**Calculated volume per atom and formation energy of crystals of space group Pmmn**

The table below lists the volume per atom and formation energy of 15 crystals of space group Pmmn, which we calculate with PET-MAD-S 1.6 in UPET 0.3.1. The mean atomic mass in the table is not a result of the calculations but follows from the formula.

| crystal | volume per atom (Å³) | formation energy (eV/atom) | mean atomic mass (u) |
|---|---|---|---|
| Sc4AlInN6 | 11.1 | -1.6489 | 33.81 |
| WMoB8 | 8.4 | -0.1926 | 36.63 |
| CaCdF4 | 13.2 | -3.3960 | 38.08 |
| YScN2 | 13.0 | -2.0557 | 40.47 |
| TiV | 15.1 | 0.1385 | 49.40 |
| Li2Al3Ag3 | 16.0 | -0.1312 | 52.30 |
| K3AuSi4 | 29.1 | -0.1871 | 53.33 |
| Zr2SiC | 16.2 | -0.7850 | 55.64 |
| TiNb | 17.8 | 0.0950 | 70.39 |
| ZrTiGe2 | 17.6 | -0.5551 | 71.09 |
| Ta2SiC | 13.8 | -0.4411 | 100.50 |
| Ag3Sn | 18.9 | 0.0261 | 110.58 |
| TiTa | 17.7 | 0.0895 | 114.41 |
| TiW | 16.4 | 0.2359 | 115.85 |
| InAu3 | 18.7 | -0.1289 | 176.43 |

The volume per atom ranges from 8.4 Å³ for WMoB8 to 29.1 Å³ for K3AuSi4. The table shows a general tendency for the volume per atom to increase along with the mean atomic mass, although not in every case. An exception is TiW: its mean atomic mass of 115.85 u is higher than that of K3AuSi4 (53.33 u), while its volume per atom of 16.4 Å³ is smaller than that of K3AuSi4 (29.1 Å³). With 52.30 u and 53.33 u, the mean atomic mass of Li2Al3Ag3 and K3AuSi4 is almost equal, while the volume per atom is 16.0 Å³ for Li2Al3Ag3 and 29.1 Å³ for K3AuSi4. For the crystals that contain silicon, 3 in number, the mean volume per atom is 19.7 Å³, while the remaining crystals average 15.3 Å³. The series TiV 15.1 Å³, TiNb 17.8 Å³, TiTa 17.7 Å³ differs only in one element, taken from successive rows of one group, and the volume per atom does not follow a single direction.